Computed Fermi velocity and maximum atomic spin moment for crystals of two elements

Using PBEsol in Elk 10.4.9, Fermi velocity and maximum atomic spin moment were calculated for 9 crystals of two elements, and the table gives the results. All structures come from an earlier relaxation with LDA, a different method. The mean atomic mass is not a result of the calculations but follows directly from the formula.

```
crystal  structure  mean Fermi velocity (×10⁵ m/s)  max. spin moment of an atom (μB)  mean atomic mass (u)
CrN      rock salt                           3.172                             1.387                 33.00
MnFe     CsCl type                           3.172                             1.598                 55.39
MnAl     CsCl type                           2.814                             1.729                 40.96
MnS      rock salt                           5.903                             3.481                 43.50
MnPt     CsCl type                           5.288                             3.652                125.01
MnPd     CsCl type                           5.680                             3.720                 80.68
MnTe     rock salt                           5.282                             3.803                 91.27
MnSe     rock salt                           5.751                             3.851                 66.95
GdAg     CsCl type                           3.752                             6.939                132.56
```

A tendency is clear: where the mean atomic mass is higher, the maximum atomic spin moment is mostly larger too. Compare MnPt with MnSe: MnPt has the higher mean atomic mass, 125.01 u against 66.95 u, and still its maximum atomic spin moment (3.652 μB) is smaller than that of MnSe (3.851 μB). With 6.939 μB, GdAg has the largest maximum atomic spin moment in the table, while CrN has the smallest, 1.387 μB. Down the group, the maximum atomic spin moment shows no steady trend: MnS 3.481 μB, MnSe 3.851 μB, MnTe 3.803 μB.